## Mean nearest-neighbour distance and surface energy of films that contain nickel

The mean nearest-neighbour distance and surface energy of 11 films that contain nickel were computed with MACE-MPA-0 in MACE. The table collects the results.

```
crystal           crystal structure    film  mean nearest-neighbour distance (Å)  surface energy (J/m²)
CoNi(110)                    P4/mmm   5.1 Å                                2.443                    2.5
TiNiSi(001)                    Pnma   3.5 Å                                2.372                    2.3
CoNiSi2(010)                 Pmn2_1  15.5 Å                                2.275                    2.2
Fe2CoNi(110)                 P4/mmm   3.6 Å                                2.413                    2.1
CoNiB2(100)                    C2/m   3.6 Å                                1.942                    2.1
Ni2Pt(010)                   P2_1/m   4.0 Å                                2.450                    2.0
TiNiGe(010)                    Pnma   7.4 Å                                2.414                    2.0
Ti3NiPt2Ge3(100)              I-4m2   8.3 Å                                2.479                    1.6
AlNiCu(110)                    I4mm  12.3 Å                                2.466                    1.4
ZrNi(010)                      Cmcm   4.9 Å                                2.627                    1.4
NiSb2(010)                     Pnnm  15.7 Å                                2.543                    0.6
```

- ZrNi(010) has the largest mean nearest-neighbour distance, at 2.627 Å, and CoNiB2(100) the smallest, at 1.942 Å.
- There is a tendency for the mean nearest-neighbour distance to decrease as the surface energy increases.
- For CoNi(110) and CoNiB2(100) the order is not as expected. CoNi(110) has a higher surface energy (2.5 J/m² against 2.1 J/m²) and a larger mean nearest-neighbour distance (2.443 Å against 1.942 Å).